A survey of films that contain nickel by calculated density of states near the Fermi level and work function

The table below collects the calculated density of states near the Fermi level and work function of 17 films that contain nickel, obtained with PBEsol in VASP.

```
crystal          crystal structure                     film  DOS within 0.2 eV of the Fermi level (states/eV per atom)  work function (eV)
NiPtSi2(100)                Pmn2_1                   14.0 Å                                                      0.349                 4.9
TiNiSiGe(100)               Pmn2_1                    3.8 Å                                                      0.625                 4.6
Ni6PdPt(110)                     –   8 Å, Pt at the surface                                                      1.750                 5.4
Ni2MoSi3(11-20)                R3m                    7.5 Å                                                      0.699                 4.7
NiCu6(100)                    C2/m                   12.4 Å                                                      0.434                 4.7
Y2Ni2Ge(100)                     –   8 Å, Ni at the surface                                                      0.722                 3.6
Ni2SbAs(11-20)               P-6m2                    3.8 Å                                                      0.520                 4.4
Be3Ni(100)                  I4/mmm                    4.7 Å                                                      0.392                 4.7
NiBi(10-10)              NiAs type                    3.6 Å                                                      1.317                 4.6
NiCu2Ag(100)                 I-4m2                    5.5 Å                                                      0.722                 4.8
FeNi3B4(010)                  Amm2                    7.1 Å                                                      0.440                 5.0
Zr2ZnAl2Ni(010)               C2/m                    3.8 Å                                                      0.986                 4.1
Al3NiCu2(10-10)              P-3m1                   10.7 Å                                                      0.293                 4.5
Mn2Fe3Ni5(101)                   –  10 Å, Mn at the surface                                                      0.824                 4.9
AlNi4Si3(100)                    –  10 Å, Al at the surface                                                      0.448                 4.2
Fe2CoNi(110)                  Pmmm                    4.0 Å                                                      1.019                 4.9
NiSeS(001)                  P2_1/c                   11.4 Å                                                      0.695                 4.9
```

Of the crystals listed, Ni6PdPt(110) has the highest density of states near the Fermi level, 1.750 states/eV per atom, and Al3NiCu2(10-10) the lowest, 0.293 states/eV per atom. In this table the work function and the density of states near the Fermi level show no clear relation.